Below are 9 crystals that contain antimony with their formation energy, mean nearest-neighbour distance and density. The values come from calculations with PBEsol, run in VASP 6.6.1. The mean atomic mass was not calculated with the other values. It is taken from the formula.

```
crystal    structure  formation energy (eV/atom)  mean atomic mass (u)  mean nearest-neighbour distance (Å)  density (g/cm³)
Si3Sb4O12      I-43d                     -2.1078                 40.17                                1.724             4.75
WSbO4         I4_1/a                     -1.6018                 61.60                                1.940             8.07
TaSbN2O         Fmmm                     -0.8848                 69.34                                2.061             8.95
Mg4SbNCl2      I-4m2                     -0.8615                 37.99                                2.400             3.25
CeCuSb2       P4/nmm                     -0.6566                111.80                                2.885             8.23
K5Sr2Sb3      I4/mmm                     -0.6039                 73.60                                3.512             3.00
NaSbTeSe        P2/m                     -0.5077                 87.83                                2.975             5.15
B4SbN3          P3m1                     -0.2936                 25.88                                1.671             4.86
Ga3BiSbP          Cm                     -0.1096                 95.15                                2.472             6.00
```

In general, the higher the mean atomic mass, the larger the mean nearest-neighbour distance. One exception is WSbO4 against Mg4SbNCl2. WSbO4 has the higher mean atomic mass (61.60 u against 37.99 u), but its mean nearest-neighbour distance is smaller: 1.940 Å against 2.400 Å. CeCuSb2 and K5Sr2Sb3 likewise do not follow the tendency. With 111.80 u, the mean atomic mass of CeCuSb2 is higher than the 73.60 u of K5Sr2Sb3. Its mean nearest-neighbour distance of 2.885 Å is nonetheless smaller than 3.512 Å. The mean nearest-neighbour distance is largest for K5Sr2Sb3 (3.512 Å) and smallest for B4SbN3 (1.671 Å).

Whether every crystal here can be made is not shown by such calculations. Some exist only on paper.